Table of Grüneisen parameter, transverse speed of sound, heat capacity at 300 K and elastic constant C12 for crystals that contain niobium

Here are Grüneisen parameter, transverse speed of sound, heat capacity at 300 K and elastic constant C12 for 9 crystals that contain niobium. The calculations used PET-OMAD-S and were carried out in UPET.

```
crystal,structure,Grüneisen parameter at 300 K,transverse speed of sound (km/s),isobaric heat capacity at 300 K (J/(K·mol of atoms)),C12 (GPa)
NbCu3Se4,P-43m,0.62,1.97,24,16.9
NbCoSb,half-Heusler,2.34,2.31,24,108.8
Nb3Rh,Pm-3n,1.70,2.77,24,114.1
HfNb3B8,P6/mmm,1.45,4.86,17,90.6
NbRh3,Cu3Au type,2.33,3.52,24,178.4
NbNiRuSi2,I-4m2,1.94,3.06,22,192.8
NaNbO3,R-3,1.18,3.01,20,96.0
HfNbC2,P4/mmm,1.81,3.89,19,203.3
NbMo,CsCl type,1.63,2.43,24,141.9
```

The transverse speed of sound ranges from 1.97 km/s for NbCu3Se4 to 4.86 km/s for HfNb3B8. Where the transverse speed of sound is higher, the heat capacity at 300 K is usually lower. NbRh3 and NaNbO3 run against this tendency. The transverse speed of sound of NbRh3 is higher, at 3.52 km/s against 3.01 km/s. Yet its heat capacity at 300 K is higher, at 24 J/(K·mol of atoms) against 20 J/(K·mol of atoms).